## Table of Poisson's ratio, elastic constant C13 and elastic constant C44 for a set of crystals of space group P3m1 that contain sulfur

Here are 18 crystals of space group P3m1 that contain sulfur with their Poisson's ratio, elastic constant C13 and elastic constant C44. Every value was computed with PET-OMat-S, and the runs were done in UPET.

| crystal | Poisson's ratio | C13 (GPa) | C44 (GPa) |
|---|---|---|---|
| Mn2TeS | 0.37 | 23 | 6 |
| Cd2HgTe2S | 0.33 | 25 | 13 |
| Zn3Te2S | 0.29 | 25 | 21 |
| ZnHg2Te2S | 0.37 | 27 | 14 |
| Mg4Te2SeS | 0.35 | 28 | 12 |
| Hg3TeS2 | 0.36 | 28 | 10 |
| MgCd5Se4S2 | 0.35 | 32 | 14 |
| ZnCd5Se4S2 | 0.34 | 33 | 15 |
| Zn2SeS | 0.29 | 35 | 25 |
| MgZn2SeS2 | 0.32 | 35 | 20 |
| Zn5CdSe2S4 | 0.30 | 35 | 24 |
| MnCrSeS | 0.23 | 36 | 40 |
| Zn5HgSe2S4 | 0.30 | 36 | 25 |
| Mg3Zn3SeS5 | 0.32 | 36 | 19 |
| Zn3Cd3SeS5 | 0.32 | 37 | 20 |
| Zn2BeSeS2 | 0.28 | 38 | 30 |
| Mg3Cu3SeS5 | 0.40 | 45 | 8 |
| MnWSeS | 0.29 | 90 | 48 |

Mg3Cu3SeS5 stands out with the highest Poisson's ratio in the table (0.40), and MnCrSeS has the lowest Poisson's ratio (0.23). The elastic constant C44 and the Poisson's ratio pull in opposite directions. A higher elastic constant C44 usually means a lower Poisson's ratio. Compare ZnHg2Te2S with Mg4Te2SeS: the elastic constant C44 is higher for ZnHg2Te2S (14 GPa against 12 GPa), while the Poisson's ratio is higher (0.37 against 0.35).